## Results for crystals that contain indium: volume per atom and density

Using GPAW 26.7.0 with r2SCAN, I calculated the volume per atom and density of 8 crystals that contain indium, and these are the values. The mean atomic mass requires no calculation beyond the formula itself.

| crystal | structure | mean atomic mass (u) | volume per atom (Å³) | density (g/cm³) |
|---|---|---|---|---|
| VInPb2O6 | P4/mmm | 67.62 | 13.03 | 8.61 |
| In8AsP7 | R3 | 75.64 | 23.77 | 5.28 |
| AlGaIn2As4 | Pmm2 | 78.25 | 25.51 | 5.09 |
| GaInAs2 | Imma | 83.60 | 20.97 | 6.62 |
| In2B2Sb3As | Pmm2 | 86.43 | 24.32 | 5.90 |
| ZnIn2Se4 | I-42m | 87.27 | 27.42 | 5.29 |
| Ga3In2Sb5 | Imm2 | 104.76 | 31.06 | 5.60 |
| MgIn4CdTe8 | F-43m | 115.49 | 33.08 | 5.80 |

MgIn4CdTe8 has the largest volume per atom in the table (33.08 Å³), and VInPb2O6 has the smallest volume per atom (13.03 Å³). In general, where the volume per atom is larger, the mean atomic mass tends to be higher too. Compared with GaInAs2, In8AsP7 has a larger volume per atom (23.77 Å³ against 20.97 Å³) and still a mean atomic mass that is lower (75.64 u against 83.60 u).